Mean nearest-neighbour distance, electron affinity and minimum direct gap for a set of films that contain titanium

The following table contains calculated values of the mean nearest-neighbour distance, electron affinity and minimum direct gap for 15 films that contain titanium. The calculations were carried out in the unnamed code with r2SCAN.

| crystal | crystal structure | film | mean nearest-neighbour distance (Å) | electron affinity (eV) | minimum direct gap (eV) |
|---|---|---|---|---|---|
| TiS2(010) | Pca2_1 | 11.8 Å | 2.3195 | 5.55 | 0.5 |
| TiSiO4(100) | Cmmm | 6.3 Å | 1.7475 | 4.53 | 3.9 |
| HfTiO4(010) | P2/c | 11.2 Å | 1.8848 | 4.42 | 3.8 |
| Ti2Pt2SiGe(11-20) | R3m | 10.4 Å | 2.4897 | 4.12 | 0.2 |
| TiO2(001) | Pnma | 4.5 Å | 1.8490 | 4.07 | 2.6 |
| Li2TiF6(001) | P4_2/mnm | 13.6 Å | 1.8880 | 3.66 | 5.2 |
| TiSiC2(11-20) | P3m1 | 8.0 Å | 1.8960 | 3.33 | 0.9 |
| TiZnO3(0001) | R-3 | 13.8 Å | 1.8914 | 3.05 | 3.6 |
| K2TiF6(10-10) | P-3m1 | 4.9 Å | 2.0605 | 2.25 | 5.4 |
| Sc2TiSiO7(010) | Cm | 8.7 Å | 1.7683 | 2.24 | 4.4 |
| KLaTi2O6(100) | I-42m | 5.5 Å | 1.9719 | 1.75 | 3.6 |
| Sr2TiO4(100) | I4/mmm | 5.8 Å | 2.0922 | 1.69 | 2.5 |
| KLaTiO4(100) | P4/nmm | 5.7 Å | 2.0901 | 1.66 | 3.0 |
| MgTiO3(0001) | R-3 | 14.0 Å | 1.8672 | 1.63 | 2.9 |
| Sr2ZrTiO6(100) | I4/m | 5.7 Å | 2.0114 | 1.60 | 4.1 |

In this set, the electron affinity is largest for TiS2(010) and smallest for Sr2ZrTiO6(100), with values of 5.55 eV and 1.60 eV. No consistent connection is found between the electron affinity and the minimum direct gap of the crystals listed. For Ti2Pt2SiGe(11-20) and TiO2(001), the electron affinity is almost equal (4.12 eV and 4.07 eV), while the minimum direct gap is clearly not (0.2 eV and 2.6 eV). The mean electron affinity is 1.89 eV among the 3 crystals that contain potassium and 3.32 eV among those that do not.